Results for films with (110) faces that contain tellurium: mean nearest-neighbour distance and surface energy

For 8 films with (110) faces that contain tellurium, the mean nearest-neighbour distance and surface energy were calculated in SevenNet at the SevenNet-l3i5 level and are listed in the table.

| crystal | crystal structure | film | mean nearest-neighbour distance (Å) | surface energy (J/m²) |
|---|---|---|---|---|
| KNaLi2Te2(110) | Pmma | 7.0 Å | 2.911 | 0.31 |
| SnPbTe2(110) | P4/mmm | 6.4 Å | 3.002 | 0.11 |
| PbTe(110) | rock salt | 6.8 Å | 3.211 | 0.44 |
| HfReTe2S2(110) | Imm2 | 5.3 Å | 2.515 | 0.35 |
| InCuTe2(110) | I-42d | 8.9 Å | 2.623 | 0.26 |
| BeTe(110) | zinc blende | 11.9 Å | 2.407 | 0.36 |
| LaTe(110) | rock salt | 9.0 Å | 3.183 | 0.56 |
| ZnTe(110) | zinc blende | 4.4 Å | 2.602 | 0.17 |

The surface energy varies without a clear pattern when the crystals are ordered by mean nearest-neighbour distance. The surface energy is highest for LaTe(110) and lowest for SnPbTe2(110), with values of 0.56 J/m² and 0.11 J/m².